**Crystals that contain palladium compared by formation energy and maximum atomic spin moment**

The following table brings together 12 crystals that contain palladium, with formation energy and maximum atomic spin moment for each, as calculated with PBE in the program VASP.

```json
[
  {"crystal": "La4NiPdO8", "structure": "C2/m", "formation energy (eV/atom)": -2.52, "max. spin moment of an atom (μB)": 1.2},
  {"crystal": "MnPdGe", "structure": "P-62m", "formation energy (eV/atom)": -0.29, "max. spin moment of an atom (μB)": 3.5},
  {"crystal": "V3Pd20B6", "structure": "Fm-3m", "formation energy (eV/atom)": -0.21, "max. spin moment of an atom (μB)": 1.9},
  {"crystal": "Cr3PdSi6", "structure": "C2/m", "formation energy (eV/atom)": -0.07, "max. spin moment of an atom (μB)": 1.6},
  {"crystal": "BaNiPd3C", "structure": "Pnma", "formation energy (eV/atom)": -0.07, "max. spin moment of an atom (μB)": 0.0},
  {"crystal": "V4PdAs", "structure": "P4/mcc", "formation energy (eV/atom)": -0.06, "max. spin moment of an atom (μB)": 0.0},
  {"crystal": "MnFe4Ni3Pd2", "structure": "P4mm", "formation energy (eV/atom)": -0.03, "max. spin moment of an atom (μB)": 3.5},
  {"crystal": "Fe3Ag2Pd5", "structure": "C2/m", "formation energy (eV/atom)": 0.03, "max. spin moment of an atom (μB)": 3.3},
  {"crystal": "MnFePd", "structure": "Cm", "formation energy (eV/atom)": 0.08, "max. spin moment of an atom (μB)": 2.8},
  {"crystal": "Co2Ni2CuPd", "structure": "P3m1", "formation energy (eV/atom)": 0.08, "max. spin moment of an atom (μB)": 1.8},
  {"crystal": "NiPd", "structure": "P-6m2", "formation energy (eV/atom)": 0.09, "max. spin moment of an atom (μB)": 0.8},
  {"crystal": "Mn10Ag3Pd", "structure": "P6_3/mmc", "formation energy (eV/atom)": 0.50, "max. spin moment of an atom (μB)": 3.8}
]
```

The formation energy spans a range from -2.52 eV/atom for La4NiPdO8 up to 0.50 eV/atom for Mn10Ag3Pd. The formation energy and the maximum atomic spin moment show no clear connection in this table.

These calculations say nothing about whether each crystal can be made in practice, and a few of them have so far existed only on paper.